The table below lists the Young's modulus, degree of spin polarisation near the Fermi level, transverse speed of sound and Poisson's ratio of 6 crystals that contain iridium. I calculated all values with PBE in VASP.

| crystal | structure | Young's modulus (GPa) | degree of spin polarisation (%) | transverse speed of sound (km/s) | Poisson's ratio |
|---|---|---|---|---|---|
| MnIr | P4/mmm | 453.96 | 16.25 | 3.420 | 0.22 |
| Co2Ir | CdI2 type | 327.31 | 25.71 | 3.056 | 0.27 |
| AlCo2Ir | P4/mmm | 234.43 | 1.71 | 2.807 | 0.30 |
| Ni2CuIr | Pmmm | 230.46 | 6.20 | 2.621 | 0.32 |
| Ni2AuIr | Pmmm | 196.21 | 1.43 | 2.184 | 0.33 |
| BaIrO3 | cubic perovskite | 152.80 | 23.37 | 2.485 | 0.34 |

In this table MnIr has the highest Young's modulus, 453.96 GPa, and BaIrO3 the lowest, 152.80 GPa. If I list the crystals by Poisson's ratio, their Young's modulus values come out in exactly the opposite order, with no exception.